## Calculated density of states near the Fermi level, maximum shift of a host atom, outward shift of the neighbours and defect formation energy of point defects in crystals that contain carbon

Calculated values of density of states near the Fermi level, maximum shift of a host atom, outward shift of the neighbours and defect formation energy follow for 7 point defects in crystals that contain carbon. Method: r2SCAN+SOC. Program: unnamed code.

```
crystal    crystal structure                                              defect  DOS within 0.4 eV of the Fermi level (states/eV per atom)  max. shift of a host atom (Å)  mean outward shift of neighbours (Å)  defect formation energy (eV)
Zr3NbC2N2               R-3m  Zr vacancy (next to 3 C and 3 N), cell of 31 atoms                                                      0.266                          0.144                                 0.085                          4.63
Si4Sn3C3                 R3m           C vacancy (site 3 of 3), cell of 29 atoms                                                      0.182                          1.313                                −1.313                         −2.07
Ti4Al2WC3                R3m          Ti vacancy (site 1 of 4), cell of 39 atoms                                                      0.334                          0.090                                 0.047                          6.40
TaNbC2                  R-3m                        Ta vacancy, cell of 27 atoms                                                      0.270                          0.130                                 0.062                          3.98
Y8C3N                   R-3m   Y vacancy (next to 2 C and 1 N), cell of 23 atoms                                                      0.671                          0.234                                 0.210                          3.26
NbWSi2C4                P3m1                         W vacancy, cell of 31 atoms                                                      0.261                          0.145                                 0.111                          1.95
Nb10Si6C               P-31m                        Si vacancy, cell of 33 atoms                                                      0.462                          0.098                                −0.021                          3.47
```

The maximum shift of a host atom ranges from 0.090 Å for the Ti vacancy in Ti4Al2WC3 to 1.313 Å for the C vacancy in Si4Sn3C3. A larger maximum shift of a host atom tends to go with a lower defect formation energy, though not in every case. The Zr vacancy in Zr3NbC2N2 and the Si vacancy in Nb10Si6C are an exception. The maximum shift of a host atom of the Zr vacancy in Zr3NbC2N2, 0.144 Å, exceeds that of the Si vacancy in Nb10Si6C, 0.098 Å, yet the defect formation energy of the Zr vacancy in Zr3NbC2N2 is higher: 4.63 eV against 3.47 eV. The 4 crystals that contain niobium have a mean maximum shift of a host atom of 0.129 Å. The others average 0.546 Å.

The defects are neutral. Their energies are for atoms exchanged with the pure elements.